This table covers 8 crystals of space group Fm-3m that contain nitrogen. For each one it gives the lattice parameter a and longitudinal speed of sound. We calculated these with PET-OMat-S, using UPET.

| crystal | a (Å) | longitudinal speed of sound (km/s) |
|---|---|---|
| Mn8N | 7.26 | 5.9 |
| Fe8CN | 7.52 | 5.5 |
| In2Co6CN | 7.68 | 5.8 |
| Ca6SiGeN2 | 9.63 | 6.2 |
| Ca6BiSbN2 | 9.79 | 5.3 |
| Ca6SnBiN2 | 9.82 | 5.2 |
| Ca6PbBiN2 | 9.84 | 4.7 |
| La6In2CN | 10.39 | 4.2 |

In most cases, a higher longitudinal speed of sound goes with a smaller lattice parameter a. There may be exceptions. Compare Ca6SiGeN2 with Fe8CN. The longitudinal speed of sound is higher for Ca6SiGeN2 (6.2 km/s) than for Fe8CN (5.5 km/s). But the lattice parameter a of Ca6SiGeN2 (9.63 Å) is larger than that of Fe8CN (7.52 Å).